Here are 8 crystals that contain iridium. Their density of states near the Fermi level and Fermi velocity were calculated with LDA (VWN) in FLEUR MaX-R8.1. The crystal structures used here were relaxed with PBEsol first. Mean atomic mass comes straight from the formula, not from the calculations.

| crystal | DOS within 0.2 eV of the Fermi level (states/eV per atom) | mean atomic mass (u) | mean Fermi velocity (×10⁵ m/s) |
|---|---|---|---|
| NiIr (P-3m1) | 1.52 | 125.46 | 2.790 |
| FeIr2Sn (Heusler) | 1.52 | 139.75 | 1.705 |
| RhIr2Mo (P3m1) | 0.90 | 145.82 | 4.491 |
| CuIr (P-3m1) | 0.86 | 127.88 | 4.131 |
| Ir3Mo (Cu3Au type) | 0.78 | 168.15 | 4.688 |
| NbAl2Ir (I-4m2) | 0.65 | 84.77 | 3.213 |
| Al2Ir (antifluorite) | 0.42 | 82.06 | 8.479 |
| Al2CuIr (P4/mmm) | 0.27 | 77.43 | 7.264 |

- Split the table: the 3 crystals that contain aluminium average 0.45 states/eV per atom in density of states near the Fermi level, the others 1.12 states/eV per atom.
- Crystals with a higher density of states near the Fermi level mostly have a lower Fermi velocity.
- An exception: RhIr2Mo has a higher density of states near the Fermi level than NbAl2Ir (0.90 states/eV per atom, 0.65 states/eV per atom), and still its Fermi velocity is higher (4.491 ×10⁵ m/s, 3.213 ×10⁵ m/s).